All values below come from PET-OMAD-S calculations in UPET and give the maximum zone-centre phonon frequency without LO shift and minimum optical phonon frequency of 10 crystals of space group I4/mmm that contain gold.

| crystal | max. phonon at Γ, no LO shift (cm⁻¹) | min. optical phonon at Γ (cm⁻¹) |
|---|---|---|
| In2AuSn2 | 115.98 | 31.77 |
| HfAu2 | 136.92 | 104.02 |
| TaAu2 | 159.32 | 120.72 |
| Ta8Au | 165.34 | 67.17 |
| YAu2 | 173.65 | 80.98 |
| ZrAu2 | 175.73 | 109.19 |
| CuAuSn | 178.91 | 34.36 |
| NbAu2 | 201.71 | 134.20 |
| Zr2Au | 207.97 | 88.06 |
| KAu2BN2 | 1657.53 | -166.84 |

The maximum zone-centre phonon frequency without LO shift ranges from 115.98 cm⁻¹ for In2AuSn2 to 1657.53 cm⁻¹ for KAu2BN2. Knowing the minimum optical phonon frequency of a crystal here says little about its maximum zone-centre phonon frequency without LO shift. Negative entries in the table mark imaginary frequencies. They show that this form of the structure is not stable.